**The density, longitudinal speed of sound and Debye temperature of crystals that contain cadmium**

Here we summarize PET-OMat-S calculations in UPET of the density, longitudinal speed of sound and Debye temperature for 8 crystals that contain cadmium.

<table>
<tr><th>crystal</th><th>structure</th><th>density (g/cm³)</th><th>longitudinal speed of sound (km/s)</th><th>elastic Debye temperature (K)</th></tr>
<tr><td>CdHg5Se6</td><td>Pm</td><td>7.17</td><td>2.90</td><td>152</td></tr>
<tr><td>CrCdTeSe</td><td>R3m</td><td>5.18</td><td>3.18</td><td>142</td></tr>
<tr><td>Cd2HgSe2S</td><td>Imm2</td><td>5.90</td><td>3.33</td><td>173</td></tr>
<tr><td>ZnCd6HgSe8</td><td>P1</td><td>5.60</td><td>3.46</td><td>184</td></tr>
<tr><td>MgBe4CdTe6</td><td>P3</td><td>4.88</td><td>3.95</td><td>239</td></tr>
<tr><td>TaGaCd2P4</td><td>Pmm2</td><td>5.17</td><td>4.08</td><td>216</td></tr>
<tr><td>MgCdCu2O4</td><td>R3m</td><td>5.25</td><td>5.25</td><td>311</td></tr>
<tr><td>Ca2MgCdO4</td><td>P3m1</td><td>3.78</td><td>6.00</td><td>392</td></tr>
</table>

The density spans from 3.78 g/cm³ for Ca2MgCdO4 to 7.17 g/cm³ for CdHg5Se6. As a rule, the longitudinal speed of sound is lower where the density is higher, with some exceptions. One exception is ZnCd6HgSe8, with a density of 5.60 g/cm³ and a longitudinal speed of sound of 3.46 km/s, compared with CrCdTeSe, with a density of 5.18 g/cm³ and a longitudinal speed of sound of 3.18 km/s. Its density is higher, but its longitudinal speed of sound is higher. Calculations of this kind do not show whether all of these crystals can be made. Some of them exist only on paper.